**Crystals that contain gallium: calculated longitudinal speed of sound and Young's modulus**

The table lists the longitudinal speed of sound and Young's modulus of 10 crystals that contain gallium, calculated with PET-MAD-S 1.6+D3(BJ) in UPET 0.3.1.

| crystal | longitudinal speed of sound (km/s) | Young's modulus (GPa) |
|---|---|---|
| GaInAg2Se4 (I-4) | 3.5 | 36.6 |
| Ga6Cu2As3PTe4 (Fmm2) | 4.3 | 84.0 |
| Ga3In3Sb2As2P2 (Pmn2_1) | 4.3 | 79.0 |
| AlGa2In3P6 (Cm) | 5.4 | 96.6 |
| Ga3In2P5 (C2) | 5.4 | 106.7 |
| AlGa3In3P7 (R3m) | 5.5 | 100.6 |
| Al3GaIn2N6 (P31c) | 7.7 | 243.6 |
| AlGa4N5 (R3m) | 7.9 | 289.6 |
| GaAlN2 (P3m1) | 8.6 | 295.9 |
| Al3GaB2N6 (P1) | 10.7 | 399.8 |

In this table, longitudinal speed of sound and Young's modulus tend to rise together. Against this tendency, AlGa3In3P7 combines a higher longitudinal speed of sound than Ga3In2P5 (5.5 km/s against 5.4 km/s) with a Young's modulus that is lower (100.6 GPa against 106.7 GPa).